# Calculated minimum optical phonon frequency and volume per atom for a set of crystals that contain aluminium

For 7 crystals that contain aluminium, the minimum optical phonon frequency and volume per atom were computed with PET-OMat-S in UPET. The table shows them.

```
crystal      structure  min. optical phonon at Γ (cm⁻¹)  volume per atom (Å³)
Y2AlGaPt8         Cmmm                               27                  18.0
Al2In3SbAs4        R3m                               30                  28.3
Ti6AlNi           Pm-3                              123                  15.9
AlIn3As4         P-43m                               51                  28.0
Y2AlBiO6         Fm-3m                             −325                  13.5
MgAl4             R-3m                               93                  17.6
Li2AlInI6        Fm-3m                             −160                  43.1
```

Of the crystals in the table, Li2AlInI6 has the largest volume per atom, 43.1 Å³, and Y2AlBiO6 the smallest volume per atom, 13.5 Å³. For this set, the volume per atom and the minimum optical phonon frequency appear unrelated. The 3 crystals that contain indium have a mean volume per atom of 33.1 Å³. For the others the mean is 16.2 Å³.

Read any negative phonon frequency in the table as imaginary. An imaginary frequency means the structure is not stable in this form.